# Mean nearest-neighbour distance, surface energy, electron affinity and minimum direct gap of films that contain sulfur from calculation

We calculate the mean nearest-neighbour distance, surface energy, electron affinity and minimum direct gap of 7 films that contain sulfur with r2SCAN, using the unnamed code, and collect the results in the table below.

| crystal | crystal structure | film | mean nearest-neighbour distance (Å) | surface energy (J/m²) | electron affinity (eV) | minimum direct gap (eV) |
|---|---|---|---|---|---|---|
| Al2S3(10-10) | R-3c | 3.5 Å | 2.276 | 0.18 | 3.07 | 3.50 |
| GaInS3(11-20) | R3c | 6.4 Å | 2.318 | 0.37 | 4.90 | 1.61 |
| MgHgS2(010) | Cm | 4.1 Å | 2.399 | 0.38 | 3.83 | 2.54 |
| In3BiS6(010) | P2_1/m | 3.9 Å | 2.450 | 0.30 | 4.10 | 2.27 |
| SnSeS(110) | Imma | 5.3 Å | 2.521 | 0.32 | 4.67 | 1.36 |
| CsAg3S2(100) | C2/m | 7.3 Å | 2.616 | 0.47 | 2.95 | 1.28 |
| Pb3Se2S(010) | Immm | 12.1 Å | 2.808 | 0.19 | 3.15 | 1.48 |

The minimum direct gap ranges from 1.28 eV for CsAg3S2(100) up to 3.50 eV for Al2S3(10-10). Sort the table by minimum direct gap, and the mean nearest-neighbour distance mostly decreases along it. The tendency breaks for MgHgS2(010) and GaInS3(11-20). With 2.54 eV against 1.61 eV, the minimum direct gap of MgHgS2(010) is larger, yet its mean nearest-neighbour distance (2.399 Å) is larger than that of GaInS3(11-20) (2.318 Å).